Band gaps of crystals with the zinc-blende structure

In this section I turn to 6 crystals with the zinc-blende structure. Their band gaps, as listed below, come from calculations with r2SCAN that I carried out in VASP 6.6.1. I did not relax the structures with the method used for the properties but beforehand, with PBEsol. The column of mean atomic masses stands apart from the others: its values follow from the composition alone.

| crystal | mean atomic mass (u) | band gap (eV) |
|---|---|---|
| BN | 12 | 5.0 |
| BP | 21 | 1.4 |
| BAs | 43 | 1.4 |
| NiAs | 67 | 0.0 |
| GaSb | 96 | 0.5 |
| InBi | 162 | 0.0 |

A higher mean atomic mass goes, in most cases, with a smaller band gap. I note an exception in GaSb and NiAs. Although GaSb has a higher mean atomic mass (96 u) than NiAs (67 u), its band gap of 0.5 eV is larger than the 0.0 eV found for NiAs. If I take only the 3 crystals that contain boron, the mean band gap comes to 2.6 eV. The remaining crystals give a mean of 0.2 eV.